The table below lists the Fermi velocities of 10 crystals of space group I-4m2, calculated with PBEsol in FLEUR. With r2SCAN, the crystal structures had been relaxed prior to the calculations reported here. The mean atomic mass is not a result of the calculations but follows directly from the formula.

```
crystal	mean atomic mass (u)	mean Fermi velocity (×10⁵ m/s)
MgGaIn2	81	12.5
TiSi	38	3.9
InSb	118	11.8
AlSb	74	11.5
MgGaCu2	55	8.6
MgAl2Ga	37	12.4
SiGe	50	13.2
GaSb	96	11.9
NiCu2Ag	73	5.6
SiSn	73	12.3
```

Of all entries, SiGe has the highest Fermi velocity (13.2 ×10⁵ m/s) and TiSi the lowest (3.9 ×10⁵ m/s). In this set of crystals, the Fermi velocity does not follow the mean atomic mass in any clear way.